## Tin-doped crystals: calculated substitution energy, change in volume per atom and distance to the site's neighbours

Listed below are 17 tin-doped crystals together with their substitution energy, change in volume per atom and distance to the site's neighbours. These values were obtained from PET-OMAD-S calculations in UPET 0.3.1.

| crystal | crystal structure | defect | substitution energy (eV) | change in volume (%) | mean distance to neighbours (Å) |
|---|---|---|---|---|---|
| Ga2O3 | R-3c | Sn-doped, cell of 40 atoms | 1.7 | 1.9 | 2.0756 |
| AlIn5N6 | P3m1 | Sn-doped, cell of 36 atoms | -0.1 | -0.1 | 2.0777 |
| B | R-3m | Sn-doped, cell of 48 atoms | 6.1 | 5.3 | 2.1365 |
| Sc3InN4 | C2/m | Sn-doped, cell of 48 atoms | 0.0 | -0.2 | 2.2340 |
| MgZnO2 | P3m1 | Sn-doped, cell of 36 atoms | 1.7 | 3.0 | 2.2408 |
| ZrHf2TiN4 | P2/m | Sn-doped, cell of 32 atoms | 6.1 | 2.6 | 2.2643 |
| Al4AsP3 | Amm2 | Sn-doped, cell of 32 atoms | 1.1 | 1.2 | 2.5307 |
| Al2SbAs | R3m | Sn-doped, cell of 28 atoms | 1.1 | 0.2 | 2.5991 |
| InAlSb2 | R3m | Sn-doped, cell of 28 atoms | 0.8 | 0.1 | 2.6903 |
| InP | Imm2 | Sn-doped, −1.2% biaxial strain in the (110) plane, cell of 32 atoms | 1.6 | 1.2 | 2.7085 |
| PdSb | NiAs type | Sn-doped, cell of 32 atoms | -0.2 | -0.2 | 2.7441 |
| Al4Ga4Sb5As3 | Cm | Sn-doped, cell of 32 atoms | 0.5 | 1.5 | 2.7495 |
| Ti8Si7Ge | C2/m | Sn-doped, cell of 32 atoms | 1.1 | 2.4 | 2.8329 |
| Nb4Al3 | P6/mmm | Sn-doped, cell of 28 atoms | 0.9 | 1.3 | 2.8556 |
| TiAl10Mo | R-3 | Sn-doped, cell of 48 atoms | 0.6 | 1.1 | 2.8697 |
| Ti3Al5 | Pmmm | Sn-doped, cell of 32 atoms | 0.1 | 1.0 | 2.8744 |
| La3Al11 | Immm | Sn-doped, cell of 28 atoms | -0.3 | 1.3 | 3.1201 |

The 9 crystals that contain aluminium have a mean substitution energy of 0.5 eV, compared with 2.3 eV for the remaining crystals. The data indicate that change in volume per atom and substitution energy tend to increase together. A larger change in volume per atom is mostly accompanied by a higher substitution energy. One exception is Sn-doped La3Al11, compared with Sn-doped InAlSb2. Although the change in volume per atom of Sn-doped La3Al11 is larger (1.3 % against 0.1 %), its substitution energy (-0.3 eV) is lower than that of Sn-doped InAlSb2 (0.8 eV). All defects considered are neutral. Their energies are given for atoms exchanged with the pure elements.